### Calculated formation energy, mean nearest-neighbour distance and density of states near the Fermi level of crystals of four elements

This table contains formation energy, mean nearest-neighbour distance and density of states near the Fermi level of 13 crystals of four elements. The values come from PBEsol calculations run in VASP.

| crystal | structure | formation energy (eV/atom) | mean nearest-neighbour distance (Å) | DOS within 0.2 eV of the Fermi level (states/eV per atom) |
|---|---|---|---|---|
| Cs2AgSbBr6 | P4/mmm | -1.177 | 2.942 | 0.137 |
| AgAuPdSn | Pmn2_1 | -0.237 | 2.854 | 0.411 |
| BaCaPd4As4 | I4/mmm | -0.735 | 2.699 | 0.378 |
| Pr2MnN2Cl2 | I4/mmm | -1.596 | 2.350 | 2.328 |
| Co2Ni2SiGe | P-6m2 | -0.384 | 2.310 | 0.690 |
| ZrTaW2N4 | R-3m | -0.747 | 2.168 | 0.480 |
| Mg2Cu2CO | R3m | -0.200 | 2.149 | 0.213 |
| CoNi2PtB2 | Fmm2 | -0.247 | 2.146 | 0.622 |
| HfNbPb2O6 | P4mm | -2.344 | 2.137 | 0.446 |
| Sr2CaOsO6 | Fm-3m | -2.304 | 2.137 | 0.475 |
| LaTi2BiO6 | Cm | -2.742 | 2.064 | 0.222 |
| TaSi3SnC3 | P3m1 | 0.391 | 1.996 | 0.501 |
| AlBPN | Cm | -0.407 | 1.788 | 0.129 |

The density of states near the Fermi level ranges from 0.129 states/eV per atom for AlBPN to 2.328 states/eV per atom for Pr2MnN2Cl2. Within this set, formation energy does not follow density of states near the Fermi level in any clear way. ZrTaW2N4 and Sr2CaOsO6 have nearly the same density of states near the Fermi level (0.480 states/eV per atom and 0.475 states/eV per atom) but clearly different formation energies (-0.747 eV/atom and -2.304 eV/atom).